**Films with (110) faces: band gap, ionisation energy and electron affinity**

Listed below are the band gap, ionisation energy and electron affinity of 7 films with (110) faces. All values were calculated with WC using SIESTA 5.4.2. Prior to these calculations, the structures had been relaxed with PBEsol.

| crystal | crystal structure | film | band gap (eV) | ionisation energy (eV) | electron affinity (eV) |
|---|---|---|---|---|---|
| In2PN(110) | Pmc2_1 | 16.6 Å | 0.416 | 5.0 | 4.63 |
| HgS(110) | zinc blende | 10.4 Å | 0.774 | 5.3 | 4.54 |
| AlAs(110) | zinc blende | 18.1 Å | 0.881 | 5.3 | 4.38 |
| MgSiAs2(110) | I-42d | 12.6 Å | 0.972 | 5.2 | 4.20 |
| SiGe(110) | zinc blende | 7.9 Å, H-capped | 1.240 | 4.5 | 3.31 |
| GaN(110) | zinc blende | 11.3 Å | 1.628 | 5.7 | 4.10 |
| Ge3Sn(110) | C2/m | 4.0 Å, H-capped | 2.306 | 5.3 | 3.04 |

Crystals with a larger band gap tend to have a smaller electron affinity. An exception is GaN(110): its band gap is larger than that of SiGe(110) (1.628 eV against 1.240 eV), yet its electron affinity is larger (4.10 eV against 3.31 eV).